### The lattice parameter a and formation energy of crystals of space group I4/mmm that contain carbon

For a first look at crystals of space group I4/mmm that contain carbon, the table shows the lattice parameter a and formation energy of 7 of them, as calculated with AM05 in VASP.

```
crystal,a (Å),formation energy (eV/atom)
Sc2BC2,3.30,-0.569
YNi2B2C,3.50,-0.539
Li2YB2C,3.53,-0.128
YPd2B2C,3.72,-0.526
Sc2AlC2,3.28,-0.402
Sc2GaC2,3.31,-0.382
Sc2PC2,3.30,-0.457
```

The lattice parameter a does not follow the formation energy in any clear way for these crystals. The 3 crystals that contain yttrium have a mean lattice parameter a of 3.58 Å. For the others, the mean is 3.30 Å. Calculations of this kind say nothing about whether each of these crystals can be made, and some of them exist only on paper.